## Computed volume per atom, density and band gap of selected crystals that contain selenium

The following table summarises volume per atom, density and band gap for 10 crystals that contain selenium. The values were computed in VASP at the PBEsol level.

<table>
<tr><th>crystal</th><th>volume per atom (Å³)</th><th>density (g/cm³)</th><th>band gap (eV)</th></tr>
<tr><td>Be4CdSe2S3 (R3m)</td><td>17.2</td><td>3.89</td><td>2.058</td></tr>
<tr><td>Ba2CuSe3 (P-6)</td><td>38.5</td><td>4.13</td><td>0.000</td></tr>
<tr><td>Si3SnSe8 (P-4)</td><td>26.8</td><td>4.30</td><td>1.580</td></tr>
<tr><td>CaMgZn2Sn2Se8 (C2)</td><td>27.8</td><td>4.54</td><td>1.304</td></tr>
<tr><td>NbCu3Se4 (I-42m)</td><td>21.2</td><td>5.86</td><td>0.155</td></tr>
<tr><td>CdCoSe2 (R3m)</td><td>22.8</td><td>6.01</td><td>0.000</td></tr>
<tr><td>NaCu4Se3 (P4/mmm)</td><td>17.7</td><td>6.02</td><td>0.000</td></tr>
<tr><td>MoSe3 (Imma)</td><td>22.1</td><td>6.25</td><td>0.000</td></tr>
<tr><td>BiSe3 (R3m)</td><td>24.7</td><td>7.49</td><td>0.000</td></tr>
<tr><td>Rh3Pb2Se2 (R-3m)</td><td>19.4</td><td>10.75</td><td>0.000</td></tr>
</table>

Values of the density range from 3.89 g/cm³ for Be4CdSe2S3 to 10.75 g/cm³ for Rh3Pb2Se2. On the whole, the band gap is smaller where the density is higher, although the tendency is not strict. An exception is seen for NbCu3Se4 and Ba2CuSe3: NbCu3Se4 has the higher density of the two (5.86 g/cm³ against 4.13 g/cm³), yet its band gap is larger (0.155 eV against 0.000 eV). Band gaps calculated with PBEsol are usually smaller than measured ones.